**Table of density, effective electron mass and mean nearest-neighbour distance for crystals that contain beryllium**

The table below lists density, effective electron mass and mean nearest-neighbour distance for 13 crystals that contain beryllium, calculated with r2SCAN in VASP. Mean atomic mass is taken from the formula and is not an output of the calculations. The calculations do not establish that all listed crystals can be made. Some exist only on paper.

| crystal | structure | density (g/cm³) | electron mass (mₑ) | mean atomic mass (u) | mean nearest-neighbour distance (Å) |
|---|---|---|---|---|---|
| KBe2BH2O3 | R32 | 1.96 | 0.734 | 13 | 1.5515 |
| BeO | wurtzite | 3.02 | 0.584 | 13 | 1.6448 |
| KBe2BO3F2 | R32 | 2.45 | 0.583 | 17 | 1.5906 |
| ZnBe2H6 | C222 | 1.66 | 0.553 | 10 | 1.4431 |
| Be4CdSe2S3 | R3m | 3.81 | 0.504 | 40 | 2.1858 |
| ZnBe2Br6 | C222 | 3.04 | 0.471 | 63 | 2.2164 |
| BeHg2PbTe4 | R3m | 6.77 | 0.413 | 141 | 2.7378 |
| ZnBeS2 | I-42d | 3.42 | 0.392 | 35 | 2.1734 |
| Mg3BeTe4 | P-43m | 4.00 | 0.330 | 74 | 2.6117 |
| Mg2BeCd2HgS6 | Pm | 4.16 | 0.228 | 56 | 2.3568 |
| Zn3BeS4 | R3m | 3.78 | 0.228 | 42 | 2.2449 |
| Zn3BeSe4 | R3m | 5.06 | 0.151 | 65 | 2.3688 |
| Zn3BeTe4 | R3m | 5.48 | 0.141 | 89 | 2.5711 |

At the top of the effective electron mass range is KBe2BH2O3 with 0.734 mₑ. At the bottom is Zn3BeTe4 with 0.141 mₑ. In most pairs of crystals, the one with the higher density has the smaller effective electron mass.

An exception: BeHg2PbTe4 has a density of 6.77 g/cm³ against 3.78 g/cm³ for Zn3BeS4, so the higher value, but an effective electron mass of 0.413 mₑ against 0.228 mₑ, which is larger. Down the group, effective electron mass falls at each step: Zn3BeS4 0.228 mₑ, Zn3BeSe4 0.151 mₑ, Zn3BeTe4 0.141 mₑ. Mean effective electron mass is 0.634 mₑ for the 3 crystals that contain oxygen and 0.341 mₑ for the rest. The density of Be4CdSe2S3 is 3.81 g/cm³, close to 3.78 g/cm³ for Zn3BeS4. Their effective electron mass values, 0.504 mₑ and 0.228 mₑ, are clearly apart.